Elastic constant C12, minimum optical phonon frequency, elastic constant C13 and Debye temperature in a set of crystals that contain aluminium

Using PET-OMat-S in UPET 0.3.1, the elastic constant C12, minimum optical phonon frequency, elastic constant C13 and Debye temperature were calculated for 7 crystals that contain aluminium, and these values make up the table below.

| crystal | C12 (GPa) | min. optical phonon at Γ (cm⁻¹) | C13 (GPa) | elastic Debye temperature (K) |
|---|---|---|---|---|
| Cr2AlGaO6 (R3) | 142 | 198.9 | 127.1 | 723.9 |
| Sr2VAlO6 (P4/mmm) | 109 | -264.0 | 105.9 | 661.0 |
| La3Al2FeO9 (P4/mmm) | 92 | 71.7 | 88.2 | 611.0 |
| MnAl2Si (P6_3/mmc) | 161 | 138.8 | 57.9 | 516.2 |
| ScAl2In2N5 (R3m) | 93 | 59.0 | 79.2 | 501.8 |
| Al5Cu5Ru2 (R3) | 123 | 78.5 | 86.9 | 356.9 |
| AlHgSbSe (R3m) | 26 | 29.2 | 25.3 | 198.7 |

There is a tendency in the table for a higher Debye temperature to go together with a higher elastic constant C13, even if not every crystal fits it. When MnAl2Si and Al5Cu5Ru2 are compared, the tendency is reversed: MnAl2Si has the higher Debye temperature, 516.2 K against 356.9 K, yet its elastic constant C13 is lower, 57.9 GPa against 86.9 GPa. In the table, a negative frequency stands for an imaginary one, which means that the structure is not stable in this form.